Calculated surface energy and mean nearest-neighbour distance of films with (110) faces that contain bismuth

So far, 13 films with (110) faces that contain bismuth have been calculated with MACE-MPA-0 in MACE, and their surface energy and mean nearest-neighbour distance are listed in the table.

<table>
<tr><th>crystal</th><th>crystal structure</th><th>film</th><th>surface energy (J/m²)</th><th>mean nearest-neighbour distance (Å)</th></tr>
<tr><td>Ba2FeBiO6(110)</td><td>Fm-3m</td><td>8.7 Å</td><td>1.22</td><td>2.1462</td></tr>
<tr><td>LuPtBi(110)</td><td>half-Heusler</td><td>4.7 Å</td><td>0.84</td><td>2.7240</td></tr>
<tr><td>AlNiPdBi(110)</td><td>Pmn2_1</td><td>10.5 Å</td><td>0.84</td><td>2.5325</td></tr>
<tr><td>YRuBi(110)</td><td>half-Heusler</td><td>7.1 Å</td><td>0.78</td><td>2.7971</td></tr>
<tr><td>In2Ni3Bi2(110)</td><td>C2/m</td><td>7.9 Å</td><td>0.75</td><td>2.6008</td></tr>
<tr><td>CeCuBi(110)</td><td>half-Heusler</td><td>4.8 Å</td><td>0.73</td><td>2.9241</td></tr>
<tr><td>SrPd2BiP(110)</td><td>I4mm</td><td>4.4 Å</td><td>0.53</td><td>2.5746</td></tr>
<tr><td>LaBiTe2O(110)</td><td>P4/nmm</td><td>6.4 Å</td><td>0.51</td><td>2.6678</td></tr>
<tr><td>SrCa2BiP(110)</td><td>P4/mmm</td><td>6.1 Å</td><td>0.41</td><td>2.8944</td></tr>
<tr><td>Sr2SnBiP2(110)</td><td>P4mm</td><td>12.6 Å</td><td>0.36</td><td>2.7121</td></tr>
<tr><td>GaBi(110)</td><td>zinc blende</td><td>11.2 Å</td><td>0.30</td><td>2.7416</td></tr>
<tr><td>InBi(110)</td><td>zinc blende</td><td>11.9 Å</td><td>0.27</td><td>2.9354</td></tr>
<tr><td>NaBi(110)</td><td>P4/mmm</td><td>4.8 Å</td><td>0.24</td><td>3.2525</td></tr>
</table>

At 1.22 J/m², the surface energy of Ba2FeBiO6(110) is the highest in the set, while NaBi(110) comes lowest with 0.24 J/m². With some exceptions, the crystals whose surface energy is higher show a smaller mean nearest-neighbour distance. For LuPtBi(110) and SrPd2BiP(110), things go the other way: LuPtBi(110) leads in surface energy with 0.84 J/m² against 0.53 J/m², but its mean nearest-neighbour distance is larger, at 2.7240 Å compared with 2.5746 Å.